Below are formation energy and lattice parameter a for 13 crystals of space group I4mm that contain nitrogen. The values were computed with PBE, using the unnamed plane-wave code.

```
crystal     formation energy (eV/atom)  a (Å)
ZrNbVN3                         -1.184  4.423
GaInSbN3                         0.537  3.245
ZrNbWN3                         -0.801  3.149
HfTa2Nb2N5                      -1.082  3.125
ScGaInN3                        -0.421  3.107
ZrTiCrN3                        -1.238  3.105
ZrNbAlN3                        -1.188  3.100
ZrTi3NbN5                       -1.532  3.093
ZrTi3TaN5                       -1.516  3.092
ZrTi3CrN5                       -1.413  3.065
ZrTi3VN5                        -1.513  3.053
AlGaInN3                        -0.150  2.963
GaInBN3                          0.545  2.906
```

Lattice parameter a ranges from 2.906 Å for GaInBN3 to 4.423 Å for ZrNbVN3. In this table, formation energy does not follow lattice parameter a in any clear way. With only one element changing down its group, the lattice parameter a does not move monotonically (ZrTi3VN5 3.053 Å, ZrTi3NbN5 3.093 Å, ZrTi3TaN5 3.092 Å). Similar lattice parameter a, different formation energy: ScGaInN3 (3.107 Å, -0.421 eV/atom) and ZrTi3VN5 (3.053 Å, -1.513 eV/atom).